### Gold-doped crystals: substitution energy and distance to the site's neighbours

Using the unnamed code with PBEsol, the substitution energy and distance to the site's neighbours were calculated for 13 gold-doped crystals. The table shows the results.

```
crystal    crystal structure                                                                defect  substitution energy (eV)  mean distance to neighbours (Å)
CuAg5Sn2                  Pm                                            Au-doped, cell of 32 atoms                      −0.1                            2.917
CdS                      R3m  Au-doped, −0.75% biaxial strain in the (111) plane, cell of 32 atoms                       2.3                            2.451
SrCu2O3                 Cmmm                                            Au-doped, cell of 36 atoms                       1.5                            2.024
Al2Ni3Cu3              P-4m2                                            Au-doped, cell of 32 atoms                       0.5                            2.595
VPt3                  I4/mmm                                            Au-doped, cell of 32 atoms                       0.5                            2.761
TiPtSi2                   Pm                                            Au-doped, cell of 32 atoms                       1.3                            2.727
Th8Cd3Cu                P422                                            Au-doped, cell of 24 atoms                      −1.1                            2.818
Ni3C                    R-3c                                            Au-doped, cell of 32 atoms                       1.6                            2.097
Al6NiPt3                P3m1                                            Au-doped, cell of 30 atoms                       1.3                            2.743
Pt2Si3              P6_3/mmc                                            Au-doped, cell of 40 atoms                       1.7                            2.601
MgIn4HgS8              F-43m                                            Au-doped, cell of 56 atoms                       1.3                            2.447
Ta2O5                   Cmmm                                            Au-doped, cell of 28 atoms                      12.2                            1.976
AgPd2Sn               P4/mmm                                            Au-doped, cell of 32 atoms                       0.6                            2.845
```

Of all the crystals listed, Au-doped Ta2O5 has the highest substitution energy (12.2 eV) and Au-doped Th8Cd3Cu the lowest (−1.1 eV). A larger distance to the site's neighbours mostly goes with a lower substitution energy in this table.

The tendency does not hold for Au-doped CdS and Au-doped SrCu2O3: Au-doped CdS has the larger distance to the site's neighbours, 2.451 Å against 2.024 Å, but a higher substitution energy, 2.3 eV against 1.5 eV. Another case to look at is Au-doped Al6NiPt3 compared with Au-doped Al2Ni3Cu3. Although Au-doped Al6NiPt3 has the larger distance to the site's neighbours of the two, at 2.743 Å against 2.595 Å, its substitution energy is higher: 1.3 eV for Au-doped Al6NiPt3, 0.5 eV for Au-doped Al2Ni3Cu3.